The table below lists the formation energies of 13 crystals of three elements, calculated with PBE in CP2K. The mean atomic mass is given by the formula alone, so it is not a calculated result.

```
crystal           mean atomic mass (u)  formation energy (eV/atom)
Zn2Ga2Au (Ccc2)                   93.4                     −0.0573
FeNiB2 (Pmn2_1)                   34.0                     −0.2996
MgZrHg6 (P-6m2)                  164.9                     −0.0548
InAg3O2 (Pmma)                    78.4                     −0.1720
SrCdP (P-6m2)                     77.0                     −0.5322
In8As7P (Pm)                      92.1                     −0.2243
Si3SnO8 (Pmmm)                    27.6                     −2.0732
Fe4PdRu (Cmme)                    71.8                      0.0929
Ti2SiGe3 (Pc)                     57.0                     −0.4177
CoSnH3 (Cmcm)                     36.1                      0.2611
HfTiSe4 (P2_1/m)                  90.4                     −1.0968
Hf2MoN3 (P-3m1)                   82.5                     −1.3227
La2AlRu3 (R-3m)                  101.3                     −0.2415
```

The formation energy ranges from −2.0732 eV/atom for Si3SnO8 to 0.2611 eV/atom for CoSnH3. Comparing the formation energy with the mean atomic mass, there is no clear relation between them for this set of crystals.